# On the mean nearest-neighbour distance and density of crystals of space group R3m that contain sulfur

For 18 crystals of space group R3m that contain sulfur, the mean nearest-neighbour distance and density were computed with SevenNet 0.13.0 using SevenNet-0+D3(BJ). The values are collected in the table below. Only the mean atomic mass is independent of the calculations. It is obtained from the formula of each crystal.

| crystal | mean nearest-neighbour distance (Å) | density (g/cm³) | mean atomic mass (u) |
|---|---|---|---|
| Al2SeS | 2.372 | 3.01 | 41 |
| Zn3BeS4 | 2.240 | 3.82 | 42 |
| MnCdS2 | 2.429 | 4.16 | 58 |
| Zn7Se3S4 | 2.366 | 4.68 | 59 |
| AgGaS2 | 2.423 | 5.35 | 60 |
| Ga2SeS | 2.405 | 4.54 | 63 |
| Zn2Cd2SeS3 | 2.425 | 4.80 | 66 |
| MoSeS | 2.452 | 6.19 | 69 |
| InS | 2.531 | 4.69 | 73 |
| GaInSeS | 2.505 | 4.85 | 74 |
| Zn5Te2Se2S | 2.467 | 5.32 | 77 |
| WS2 | 2.410 | 7.89 | 83 |
| Cd2SeS | 2.568 | 5.17 | 84 |
| In2SeS | 2.595 | 5.02 | 85 |
| MoTeS | 2.510 | 6.91 | 85 |
| InSbTe2S | 2.858 | 6.25 | 105 |
| Zn5Pb2Te6S | 2.665 | 5.92 | 110 |
| WTeS | 2.524 | 9.14 | 114 |

Crystals with a higher mean atomic mass tend to have a higher density as well. Counter to this trend, the mean atomic mass of In2SeS (85 u) is higher than that of MoSeS (69 u), and yet the density of In2SeS (5.02 g/cm³) is lower than that of MoSeS (6.19 g/cm³). Of the two, In2SeS has both the heavier atoms and the lower density. The volume per atom resolves this: 28.15 Å³ for In2SeS, 18.50 Å³ for MoSeS. With density defined as mass over volume per atom, the larger room per atom in In2SeS accounts for the difference. Averaged over the 5 crystals that contain tellurium, the density is 6.71 g/cm³, whereas the others average 4.94 g/cm³. Replacing one element by the next member below it in the same group, as in Al2SeS 3.01 g/cm³, Ga2SeS 4.54 g/cm³, In2SeS 5.02 g/cm³, raises the density at every step. The highest density in the table, 9.14 g/cm³, belongs to WTeS, whereas Al2SeS has the lowest, 3.01 g/cm³.